### Crystals that contain chromium: calculated maximum zone-centre phonon frequency without LO shift and elastic constant C44

We calculated the maximum zone-centre phonon frequency without LO shift and elastic constant C44 of 9 crystals that contain chromium with PET-OMat-S in UPET 0.3.1. The results are collected in the table below.

| crystal | structure | max. phonon at Γ, no LO shift (cm⁻¹) | C44 (GPa) |
|---|---|---|---|
| LaScCrGa6 | F-43m | 261.6 | 0.9 |
| MnCrTl2Cl6 | P4/mmm | 245.7 | 15.2 |
| Cr2Pt2SnSb | R3m | 177.9 | 25.5 |
| ZrHfTi2Cr8 | P3m1 | 361.9 | 43.7 |
| LaCrFeO4 | R3m | 611.6 | 57.8 |
| Nb2CrCo3 | P6_3/mmc | 347.2 | 80.8 |
| Cr4AlN3 | P6_3/mmc | 595.0 | 113.6 |
| VCr2N3 | P-3m1 | 563.5 | 149.7 |
| Ta4CrC5 | R-3m | 647.6 | 202.8 |

The elastic constant C44 is highest for Ta4CrC5, at 202.8 GPa, and lowest for LaScCrGa6, at 0.9 GPa. The elastic constant C44 and the maximum zone-centre phonon frequency without LO shift tend to rise together: a higher elastic constant C44 usually goes with a higher maximum zone-centre phonon frequency without LO shift. Cr2Pt2SnSb and LaScCrGa6 do not follow this tendency. Cr2Pt2SnSb has the higher elastic constant C44 (25.5 GPa against 0.9 GPa), but its maximum zone-centre phonon frequency without LO shift is lower (177.9 cm⁻¹ against 261.6 cm⁻¹).